The table lists the volume per atom, maximum zone-centre phonon frequency without LO shift, formation energy and minimum optical phonon frequency of 16 crystals of space group Immm, as calculated with PET-MAD-S 1.6 in UPET 0.3.1.

| crystal | volume per atom (Å³) | max. phonon at Γ, no LO shift (cm⁻¹) | formation energy (eV/atom) | min. optical phonon at Γ (cm⁻¹) |
|---|---|---|---|---|
| TiNb4N5 | 10.5 | 612.13 | −1.33 | −34.12 |
| Y2Sc2InN5 | 13.0 | 615.65 | −1.64 | 92.23 |
| Y2Sc3N5 | 12.7 | 624.19 | −2.06 | 139.81 |
| NbVSi2 | 14.4 | 391.19 | −0.27 | −85.70 |
| GaIn2S3 | 21.2 | 214.28 | −0.53 | −67.23 |
| Ti4VN5 | 9.4 | 559.00 | −1.84 | −96.39 |
| GaIn2Se3 | 23.9 | 142.89 | −0.49 | −28.69 |
| Sn5Se4S | 26.9 | 172.58 | −0.42 | −105.64 |
| Hf3Si4N7 | 9.8 | 750.62 | −0.61 | −581.92 |
| Ta2NbC3 | 11.2 | 590.48 | −0.73 | 60.08 |
| YSc2N3 | 12.5 | 542.45 | −2.09 | 183.18 |
| Sc2InB2N5 | 10.1 | 816.74 | −0.16 | −614.09 |
| Sc6InN7 | 11.5 | 655.20 | −1.89 | 111.60 |
| Ge3Se2S | 21.6 | 173.64 | −0.14 | −141.85 |
| Zr4Hf3N7 | 11.9 | 504.21 | −1.96 | 75.15 |
| WMo3Si8 | 13.3 | 432.44 | −0.43 | 180.39 |

The highest formation energy in the table is found for Ge3Se2S (−0.14 eV/atom), the lowest for YSc2N3 (−2.09 eV/atom). The minimum optical phonon frequency is mostly lower where the formation energy is higher. Against this trend, the minimum optical phonon frequency of WMo3Si8 (180.39 cm⁻¹) is higher than that of Ti4VN5 (−96.39 cm⁻¹), even though the formation energy of WMo3Si8 (−0.43 eV/atom) is higher than that of Ti4VN5 (−1.84 eV/atom). For the 3 crystals that contain yttrium, the formation energy averages −1.93 eV/atom, whereas the remaining crystals average −0.83 eV/atom. Where a phonon frequency is shown as negative, an imaginary frequency is meant. A structure with an imaginary frequency is not stable in the form in which it was calculated.